The following table collects lattice parameter a and degree of spin polarisation near the Fermi level for 9 crystals of space group P-6m2 that contain sulfur. These are calculated values, obtained with PBE+D3(BJ) using VASP 6.6.1. The mean atomic mass follows from the formula alone, so it is not among the calculated results.

| crystal | mean atomic mass (u) | a (Å) | degree of spin polarisation (%) |
|---|---|---|---|
| VWTe2S2 | 92.35 | 3.27 | 34.0 |
| VNiS4 | 39.65 | 3.24 | 35.0 |
| TaReSe2S2 | 98.20 | 3.30 | 20.9 |
| VSnSe2S2 | 65.29 | 3.46 | 46.0 |
| FeSbS4 | 50.97 | 3.40 | 36.9 |
| TiReTe2S2 | 92.23 | 3.37 | 25.7 |
| VInSe2S2 | 64.64 | 3.36 | 36.9 |
| VSnS4 | 49.65 | 3.39 | 52.9 |
| VSnTe2S2 | 81.50 | 3.58 | 17.6 |

The degree of spin polarisation near the Fermi level of VSnS4, 52.9 %, is the highest in the table, while that of VSnTe2S2, 17.6 %, is the lowest. There is a tendency in the table for the degree of spin polarisation near the Fermi level to be lower where the mean atomic mass is higher. The tendency is not without exceptions. Compare VSnSe2S2 with VNiS4: the mean atomic mass of VSnSe2S2, 65.29 u, is higher than the 39.65 u of VNiS4, and yet the degree of spin polarisation near the Fermi level of VSnSe2S2, 46.0 %, is higher than that of VNiS4, 35.0 %. The 3 crystals that contain tellurium have a mean degree of spin polarisation near the Fermi level of 25.8 %, while the others average 38.1 %.